# Calculated values of distance to the site's neighbours and substitution energy for bromine-doped crystals

For 13 bromine-doped crystals, the distance to the site's neighbours and substitution energy were calculated with PBEsol using the unnamed code. The results are tabulated below.

```
crystal   crystal structure                             defect  mean distance to neighbours (Å)  substitution energy (eV)
PdTe              NiAs type         Br-doped, cell of 32 atoms                           2.8583                      0.32
WSi2                 P6_222         Br-doped, cell of 27 atoms                           2.7102                      5.09
Sn3Te2Se              P-3m1         Br-doped, cell of 24 atoms                           3.1293                      0.32
CuCSN                   R3m         Br-doped, cell of 32 atoms                           1.7857                      3.06
CaO               rock salt         Br-doped, cell of 32 atoms                           2.6419                      5.62
PdS                  P4_2/m         Br-doped, cell of 32 atoms                           2.4711                      0.83
ScInSe2                 R3m         Br-doped, cell of 28 atoms                           2.7648                     −0.10
LaTe3                     –  Br-doped, sheet, cell of 32 atoms                           3.1309                     −1.89
Mg4TeS3                  Pm         Br-doped, cell of 32 atoms                           2.7771                      0.45
Nb3Se4               P6_3/m         Br-doped, cell of 42 atoms                           2.7460                      1.02
MgO2                   Pa-3         Br-doped, cell of 48 atoms                           2.1923                      3.57
In2S3                  R-3c         Br-doped, cell of 30 atoms                           2.9351                      0.18
GaN             zinc blende         Br-doped, cell of 32 atoms                           2.5487                      4.95
```

Across the table, the substitution energy ranged from −1.89 eV for Br-doped LaTe3 to 5.62 eV for Br-doped CaO. Crystals with a higher substitution energy mostly had a smaller distance to the site's neighbours. An exception appeared between Br-doped CaO and Br-doped CuCSN. The substitution energy was 5.62 eV for Br-doped CaO and 3.06 eV for Br-doped CuCSN, but the distance to the site's neighbours was 2.6419 Å and 1.7857 Å, so the distance to the site's neighbours of Br-doped CaO was larger. Averaged over the 4 crystals that contain tellurium, the substitution energy was −0.20 eV, against 2.69 eV for the rest. Each defect was neutral. Its energy was referenced to the pure elements, with which atoms were exchanged.